**Crystals of space group P4/mmm that contain arsenic: mean nearest-neighbour distance and density**

Calculated mean nearest-neighbour distance and density are given for 11 crystals of space group P4/mmm that contain arsenic, using PBEsol as implemented in SIESTA. No calculation enters the mean atomic mass, which is fixed by the formula.

<table>
<tr><th>crystal</th><th>mean nearest-neighbour distance (Å)</th><th>mean atomic mass (u)</th><th>density (g/cm³)</th></tr>
<tr><td>CsHg4As3</td><td>2.886</td><td>145.0</td><td>9.300</td></tr>
<tr><td>CsCd4As3</td><td>2.860</td><td>100.9</td><td>6.285</td></tr>
<tr><td>CsZn4As3</td><td>2.662</td><td>77.4</td><td>5.745</td></tr>
<tr><td>NaZn4As3</td><td>2.630</td><td>63.7</td><td>5.215</td></tr>
<tr><td>KZn4As3</td><td>2.641</td><td>65.7</td><td>5.183</td></tr>
<tr><td>LiCu4As2P</td><td>2.367</td><td>55.2</td><td>4.841</td></tr>
<tr><td>Li5HfAs2N</td><td>2.251</td><td>41.9</td><td>4.721</td></tr>
<tr><td>NaAs</td><td>2.975</td><td>49.0</td><td>4.058</td></tr>
<tr><td>Li5MoAs2N</td><td>2.225</td><td>32.7</td><td>4.048</td></tr>
<tr><td>Li5ZrAs2N</td><td>2.262</td><td>32.2</td><td>3.548</td></tr>
<tr><td>Li5TiAs2N</td><td>2.213</td><td>27.4</td><td>3.345</td></tr>
</table>

- Mean nearest-neighbour distances range from 2.213 Å for Li5TiAs2N to 2.975 Å for NaAs.
- A higher mean atomic mass mostly goes with a larger mean nearest-neighbour distance, though not in every case.
- This does not hold for CsZn4As3 and NaAs: CsZn4As3 has the higher mean atomic mass (77.4 u against 49.0 u), but its mean nearest-neighbour distance is smaller (2.662 Å against 2.975 Å).
- The series Li5TiAs2N 2.213 Å, Li5ZrAs2N 2.262 Å, Li5HfAs2N 2.251 Å shows no steady rise or fall of mean nearest-neighbour distance down the group.